Films with (100) faces: surface energy and mean nearest-neighbour distance

This table collects the calculated surface energy and mean nearest-neighbour distance of 13 films with (100) faces. All values come from PET-MAD-S 1.6 calculations carried out in UPET 0.3.1.

| crystal | crystal structure | film | surface energy (J/m²) | mean nearest-neighbour distance (Å) |
|---|---|---|---|---|
| FeNiB2(100) | Pmn2_1 | 7.7 Å | 3.1 | 1.923 |
| TiSi(100) | Pnma | 9.7 Å | 2.7 | 2.453 |
| TiTa(100) | Cmmm | 9.7 Å | 2.3 | 2.772 |
| HfO2(100) | Pca2_1 | 5.2 Å | 1.4 | 1.995 |
| SiO2(100) | rutile | 8.5 Å | 1.3 | 1.727 |
| TiO2(100) | P2_1/c | 4.7 Å | 1.1 | 1.824 |
| Au3Pd(100) | C2/m | 4.7 Å | 1.1 | 2.835 |
| Si2Ge2SnC(100) | Imm2 | 3.8 Å | 1.0 | 2.038 |
| La4BiSb(100) | I4mm | 9.4 Å | 0.8 | 3.254 |
| La2Sb(100) | I4/mmm | 4.6 Å | 0.8 | 3.188 |
| Li2Mg(100) | Cmcm | 12.2 Å | 0.6 | 2.904 |
| K5Br2Cl3(100) | C2/m | 6.6 Å | 0.4 | 2.979 |
| InSb(100) | I-4m2 | 11.6 Å | 0.3 | 3.009 |

Crystals with a higher surface energy tend to have a smaller mean nearest-neighbour distance. One departure from the tendency involves TiSi(100) and TiO2(100). Although TiSi(100) has the higher surface energy of the two, at 2.7 J/m² against 1.1 J/m², its mean nearest-neighbour distance of 2.453 Å is larger than the 1.824 Å of TiO2(100). The comparison of La4BiSb(100) with K5Br2Cl3(100) gives a further exception. The surface energy is 0.8 J/m² for La4BiSb(100) and 0.4 J/m² for K5Br2Cl3(100), so La4BiSb(100) has the higher surface energy, yet its mean nearest-neighbour distance of 3.254 Å is larger than the value of 2.979 Å for K5Br2Cl3(100).